# Calculated elastic constant C12 and Grüneisen parameter of crystals of space group F-43m

The table below lists the elastic constant C12 and Grüneisen parameter of 15 crystals of space group F-43m, and every value in it was calculated with PET-OMAD-S in UPET 0.3.1.

| crystal | C12 (GPa) | Grüneisen parameter at 300 K |
|---|---|---|
| TiAlCuIr | 168.96 | 2.274 |
| TiAlIrRu | 137.14 | 1.752 |
| LiMgPtSn | 80.32 | 1.911 |
| Li2GaRh | 77.95 | 1.400 |
| Li2InRh | 71.99 | 1.403 |
| Li2AlRh | 70.58 | 1.290 |
| LiMgPdSn | 68.46 | 1.848 |
| LiMgCdPd | 66.23 | 1.772 |
| Li2PdSb | 65.68 | 1.732 |
| WTeS | 54.71 | 0.747 |
| Li2AgGe | 51.90 | 1.635 |
| Na2AuSn | 37.66 | 2.505 |
| Na2AgSn | 30.96 | 2.097 |
| Na2CdPb | 23.02 | 1.858 |
| Na2LiPb | 16.63 | 1.589 |

For these crystals, the Grüneisen parameter varies without any clear link to the elastic constant C12. Averaged over the 4 crystals that contain tin, the Grüneisen parameter is 2.090. For all the other crystals, the average is 1.587.